On the shear modulus and elastic constant C11 of crystals that contain scandium

For 17 crystals that contain scandium, shear modulus and elastic constant C11 were calculated with SevenNet-0 in SevenNet and are tabulated below. The mean atomic mass is not a calculated result but follows from the formula. These calculations say nothing about whether all of the crystals can be made. Some are known only on paper.

```
crystal,structure,mean atomic mass (u),shear modulus (GPa),C11 (GPa)
Sc2Al3GaN6,P4mm,27.05,144,450.0
Sc2ZnO4,spinel,31.33,62,208.6
ScGaO3,R32,32.54,76,315.5
Sc2AlInO6,P-6m2,32.77,66,263.1
Sc2Al3GaIn2O12,R3,33.11,78,320.5
LuSc3Al2Ga2O12,R3,34.76,78,317.8
YSc2N3,P-3m1,36.81,103,325.1
Sc2GaInO6,P-3m1,37.04,41,238.8
YScAlInO6,R3,37.17,61,261.0
La2ScAlO6,R-3,44.58,46,261.8
LuScAlInO6,R3,45.77,64,271.8
LaSc2BiO6,P-3m1,53.38,52,211.6
ScCu,CsCl type,54.25,21,119.8
Cs2Sc2SO3,R-3m,54.47,10,72.8
ScNbFe4,F-43m,60.21,53,218.3
ScNiSb,half-Heusler,75.14,31,141.4
DyScTe2,R-3m,115.66,21,94.4
```

The shear modulus spans from 10 GPa for Cs2Sc2SO3 to 144 GPa for Sc2Al3GaN6. Broadly, a crystal with a higher shear modulus also has a higher elastic constant C11. Compared with La2ScAlO6, Sc2ZnO4 has a higher shear modulus (62 GPa, 46 GPa) and still a lower elastic constant C11 (208.6 GPa, 261.8 GPa).